### Mean nearest-neighbour distance, minimum optical phonon frequency and transverse speed of sound of crystals that contain aluminium: calculated values

Below are 19 crystals that contain aluminium. Their mean nearest-neighbour distance, minimum optical phonon frequency and transverse speed of sound were computed at the SevenNet-0 level with SevenNet.

\begin{tabular}{lrrrr}
\hline
crystal & structure & mean nearest-neighbour distance (Å) & min. optical phonon at Γ (cm⁻¹) & transverse speed of sound (km/s) \\
\hline
TiAl12 & Im-3 & 2.7272 & 108.32 & 2.747 \\
GaAlSb2 & R3m & 2.6938 & 52.59 & 1.897 \\
TaNb2Al7Co2 & Cm & 2.6642 & 69.91 & 2.375 \\
Al2CuPt & Cm & 2.5371 & 95.08 & 1.749 \\
Al4Co2PtRu & Cmmm & 2.5259 & 75.28 & 2.545 \\
Al3SbAs2 & Cm & 2.5070 & 57.05 & 2.569 \\
Al2CoCu & P4/mmm & 2.5021 & 97.07 & 2.454 \\
Hf3AlC & Pm-3m & 2.4295 & 70.10 & 2.070 \\
Hf2AlN & R-3m & 2.4180 & 93.97 & 2.219 \\
NbAlMoC & P-6m2 & 2.3241 & 48.39 & 2.752 \\
ScAlN2 & P4/mmm & 2.1573 & -172.64 & 5.885 \\
CaLaTiAlO6 & F-43m & 2.0645 & -169.00 & 4.421 \\
La3TiAl2O9 & Cmmm & 2.0522 & -59.98 & 3.443 \\
MgAlInO4 & R3m & 1.9626 & 111.44 & 3.507 \\
LaYAl2O6 & P-3m1 & 1.9617 & 98.05 & 3.228 \\
ScZn2Al3O8 & R-3m & 1.9549 & 165.45 & 4.296 \\
LaTiAl2O6 & P-3m1 & 1.9418 & 95.77 & 3.548 \\
Zn2Al3InO8 & Cm & 1.9313 & 94.21 & 3.545 \\
AlC2N & P222\_1 & 1.6835 & 224.45 & 5.401 \\
\hline
\end{tabular}

The transverse speed of sound ranges from 1.749 km/s for Al2CuPt to 5.885 km/s for ScAlN2. So ScAlN2 has the highest value, and Al2CuPt has the lowest. Next we compare the transverse speed of sound with the mean nearest-neighbour distance. Crystals with a higher transverse speed of sound mostly have a smaller mean nearest-neighbour distance. An exception to the trend: TiAl12 has a higher transverse speed of sound than Hf3AlC (2.747 km/s against 2.070 km/s), but a larger mean nearest-neighbour distance (2.7272 Å against 2.4295 Å). Next, compare ScAlN2 with Zn2Al3InO8. This comparison also goes against the tendency. The transverse speed of sound is 5.885 km/s for ScAlN2 and 3.545 km/s for Zn2Al3InO8, so the transverse speed of sound of ScAlN2 is higher. The mean nearest-neighbour distance is 2.1573 Å for ScAlN2 and 1.9313 Å for Zn2Al3InO8. Thus the mean nearest-neighbour distance of ScAlN2 is larger than that of Zn2Al3InO8. We now average the transverse speed of sound over two groups. For the 3 crystals that contain nitrogen, the mean is 4.502 km/s. For all others it is 2.947 km/s. Look at the signs of the phonon frequencies in the table. A negative value marks an imaginary frequency. Such a frequency tells us that this form of the structure is not stable.